**The band gap and effective electron mass of crystals that contain scandium**

Using revTPSS in VASP, we calculated the band gap and effective electron mass of 10 crystals that contain scandium, and the results are collected in the table below. The crystal structures had already been relaxed with PBE before these calculations were made. The mean atomic mass in the table is not a calculated result, but follows directly from each formula.

| crystal | structure | mean atomic mass (u) | band gap (eV) | electron mass (mₑ) |
|---|---|---|---|---|
| Sc2AlGa3In2O12 | R3 | 37 | 2.8 | 0.28 |
| Mg3Sc2N4 | C2/c | 24 | 1.7 | 0.32 |
| Sc2Al3GaIn2O12 | R3 | 33 | 3.3 | 0.35 |
| Sc2AlInN4 | Cm | 36 | 1.3 | 0.50 |
| ScAl2InN4 | Cm | 34 | 2.2 | 0.54 |
| ScAl2BN4 | P3m1 | 21 | 2.3 | 0.80 |
| Cs2KScH6 | Fm-3m | 36 | 3.4 | 0.81 |
| CsRbKScH6 | F-43m | 31 | 3.4 | 0.83 |
| Sc3TaO7 | C222_1 | 39 | 3.5 | 1.41 |
| ScTaSi2O8 | I-4m2 | 34 | 3.6 | 1.72 |

The effective electron mass spans the range from 0.28 mₑ for Sc2AlGa3In2O12 to 1.72 mₑ for ScTaSi2O8. As a loose trend, the band gap is larger in those crystals whose effective electron mass is larger. The comparison of Sc2AlInN4 with Sc2AlGa3In2O12 goes against the trend. With 0.50 mₑ to 0.28 mₑ, Sc2AlInN4 has the larger effective electron mass, but with 1.3 eV to 2.8 eV, its band gap is the smaller of the two. Another pair that goes against the trend is ScAl2InN4 and Sc2Al3GaIn2O12. Although ScAl2InN4 has a larger effective electron mass (0.54 mₑ, against 0.35 mₑ for Sc2Al3GaIn2O12), its band gap is smaller: 2.2 eV as opposed to 3.3 eV.